Computed density, mean nearest-neighbour distance and formation energy for crystals that contain cobalt

Calculated values of the density, mean nearest-neighbour distance and formation energy for 8 crystals that contain cobalt are summarized below. The calculations used PET-OMat-S as implemented in UPET. Only the mean atomic mass is not a computed quantity here, as it is determined by the formula.

| crystal | structure | density (g/cm³) | mean atomic mass (u) | mean nearest-neighbour distance (Å) | formation energy (eV/atom) |
|---|---|---|---|---|---|
| FeCo2NiB2 | Fmm2 | 8.0 | 42.3 | 2.128 | -0.247 |
| Co5CuS8 | F-43m | 4.9 | 43.9 | 2.206 | -0.429 |
| Ti3Co3Si2Ge | P-6 | 6.3 | 49.9 | 2.425 | -0.730 |
| BaCo2P2 | I4/mmm | 5.8 | 63.4 | 2.440 | -0.848 |
| Nb4Co4SiGe3 | P-43m | 7.6 | 71.1 | 2.460 | -0.519 |
| Ti2Co2SiGe | P-6m2 | 6.3 | 52.4 | 2.494 | -0.263 |
| Al2CoRu | I4/mmm | 7.0 | 53.5 | 2.537 | -0.630 |
| TiTaCo3Ru3 | P4mm | 11.2 | 88.6 | 2.594 | -0.195 |

The values of the mean nearest-neighbour distance span a range between FeCo2NiB2, at 2.128 Å, and TiTaCo3Ru3, at 2.594 Å. Crystals with a higher mean atomic mass tend to have a larger mean nearest-neighbour distance as well, although the trend is not strict. Compared with Ti2Co2SiGe, BaCo2P2 has a higher mean atomic mass (63.4 u versus 52.4 u) but a mean nearest-neighbour distance that is smaller (2.440 Å versus 2.494 Å), contrary to the general tendency. The tendency likewise fails for Nb4Co4SiGe3 and Al2CoRu. At 71.1 u, the mean atomic mass of Nb4Co4SiGe3 is higher than the 53.5 u of Al2CoRu, while its mean nearest-neighbour distance, at 2.460 Å, is smaller than that of Al2CoRu (2.537 Å).